For 6 crystals of three elements, the elastic constant C11, net spin moment per atom and bulk modulus listed here were obtained from calculations with r2SCAN, carried out in the unnamed plane-wave code.

```
crystal	structure	C11 (GPa)	net moment per atom (μB)	bulk modulus (GPa)
Mn4GeTe5	R-3m	96	2.0	55.47
MnCo2Si	Heusler	355	1.2	236.85
TiMnF6	R-3	39	0.6	14.42
CoPtF6	R-3	69	0.4	42.81
Ti2VPt	Heusler	261	0.2	163.02
V2AlFe3	P4/mmm	383	0.2	197.39
```

The highest elastic constant C11 in the table belongs to V2AlFe3 (383 GPa). The lowest is that of TiMnF6 (39 GPa). In general, a higher elastic constant C11 is accompanied by a higher bulk modulus, though the relation is not strict. An exception is found in V2AlFe3 and MnCo2Si. The elastic constant C11 of V2AlFe3 is higher (383 GPa against 355 GPa), but its bulk modulus, at 197.39 GPa, is lower than that of MnCo2Si, at 236.85 GPa.